The table below lists the maximum zone-centre phonon frequency without LO shift, minimum optical phonon frequency, estimated Vickers hardness and transverse speed of sound of 13 crystals that contain arsenic, as I calculated them with SevenNet-l3i5+D3(BJ) in SevenNet 0.13.0.

| crystal | structure | max. phonon at Γ, no LO shift (cm⁻¹) | min. optical phonon at Γ (cm⁻¹) | estimated Vickers hardness (GPa) | transverse speed of sound (km/s) |
|---|---|---|---|---|---|
| In4SbAs2P | Amm2 | 297.9 | 26 | 2.9 | 1.9 |
| Ga3In2As4N | R3m | 457.1 | 28 | 3.4 | 2.0 |
| Ga3In2SbAs4 | R3m | 236.3 | 27 | 3.3 | 2.0 |
| Ga3In4As7 | R3m | 236.6 | 25 | 3.7 | 2.1 |
| AlIn4As4P | Cm | 375.4 | 49 | 3.8 | 2.2 |
| Ga5SbAs2P2 | Imm2 | 337.3 | 50 | 4.5 | 2.4 |
| Al4SbAs3 | P3m1 | 367.6 | 47 | 4.0 | 2.6 |
| Al4SbAs2P | Amm2 | 383.3 | 56 | 4.2 | 2.8 |
| AlAs | wurtzite | 363.0 | 73 | 4.5 | 2.8 |
| Al3Ga5As4P4 | Cm | 426.7 | 60 | 5.2 | 2.9 |
| Al5SbAs2P2 | Imm2 | 414.4 | 62 | 4.6 | 3.0 |
| Al4As3P | P3m1 | 418.7 | 56 | 4.8 | 3.1 |
| B5SbAs2P2 | Imm2 | 714.5 | 94 | 10.8 | 3.9 |

I find that a higher estimated Vickers hardness usually goes with a higher transverse speed of sound here. The tendency does not hold for Ga5SbAs2P2 and Al4SbAs2P. The estimated Vickers hardness of Ga5SbAs2P2 is higher (4.5 GPa against 4.2 GPa), but its transverse speed of sound (2.4 km/s) is lower than that of Al4SbAs2P (2.8 km/s). Averaged over the 5 crystals that contain indium, the transverse speed of sound is 2.0 km/s. For the rest it is 2.9 km/s. The transverse speed of sound drops steadily as the changing element moves down its group (B5SbAs2P2 3.9 km/s, Al5SbAs2P2 3.0 km/s, Ga5SbAs2P2 2.4 km/s).